## Crystals of space group Cm: density, net spin moment per atom, formation energy and volume per atom

Each row of the table is one of 6 crystals of space group Cm. The columns give the density, net spin moment per atom, formation energy and volume per atom from PBEsol calculations. The unnamed code was used for all of them.

| crystal | density (g/cm³) | net moment per atom (μB) | formation energy (eV/atom) | volume per atom (Å³) |
|---|---|---|---|---|
| Fe3Co2Ni2 | 8.79 | 1.8 | 0.043 | 10.866 |
| TiNb2VO8 | 4.57 | 0.2 | −2.669 | 12.507 |
| FeCo2NiB2 | 8.28 | 0.6 | −0.303 | 8.489 |
| Cs4Fe2S5 | 3.25 | 0.7 | −0.724 | 37.324 |
| Ti3CrAlN5 | 5.46 | 0.1 | −1.496 | 8.896 |
| Ti3VO8 | 3.84 | 0.1 | −2.932 | 11.631 |

The range of the formation energy runs from −2.932 eV/atom for Ti3VO8 to 0.043 eV/atom for Fe3Co2Ni2. Crystals with a higher formation energy mostly have a larger net spin moment per atom as well. This is a tendency, not a strict rule. FeCo2NiB2 and Cs4Fe2S5 do not fit the tendency. FeCo2NiB2 has a higher formation energy (−0.303 eV/atom, against −0.724 eV/atom for Cs4Fe2S5). Its net spin moment per atom is smaller all the same (0.6 μB, against 0.7 μB). Consider the 3 crystals that contain titanium. Their formation energy averages −2.366 eV/atom. For all other crystals, the average is −0.328 eV/atom.